### Crystals of three elements: calculated minimum direct gaps

We calculate the minimum direct gaps of 16 crystals of three elements with HSE06@PBE in GPAW, and the table below gives the results. A relaxation with r2SCAN provides the crystal structures for these calculations. We add the mean atomic mass from the formula. It is not a result of the calculations.

```
crystal                    mean atomic mass (u)  minimum direct gap (eV)
CsMgF3 (cubic perovskite)                 42.84                    9.050
HfGeO4 (P6_3mc)                           52.52                    6.260
HfGe3O8 (C2/m)                            43.70                    3.845
Sn2SO5 (C2/m)                             43.68                    3.900
MgSiN2 (Pna2_1)                           20.10                    6.010
CsGeCl3 (R3m)                             62.38                    2.681
AlPO4 (P2_1)                              20.33                    7.472
PbSb2O6 (P-31m)                           60.75                    3.653
Ba2Ta2O7 (Imma)                           68.05                    5.023
CsPt2Se3 (R-3m)                          126.66                    1.777
Ca2SiO4 (I4/mmm)                          24.61                    7.183
GaAgTe2 (I-42d)                          108.20                    1.079
Ga2InP3 (I-4m2)                           57.86                    1.949
K2MgI4 (I4/mmm)                           87.16                    3.819
RbLaS2 (R-3m)                             72.12                    3.820
Na2TeBr6 (Fm-3m)                          72.56                    2.799
```

The minimum direct gap ranges from 1.079 eV for GaAgTe2 to 9.050 eV for CsMgF3. Crystals with a higher mean atomic mass mostly have a smaller minimum direct gap. K2MgI4 and Ga2InP3 go against this tendency. The mean atomic mass of K2MgI4 is higher (87.16 u against 57.86 u), yet its minimum direct gap is larger (3.819 eV against 1.949 eV).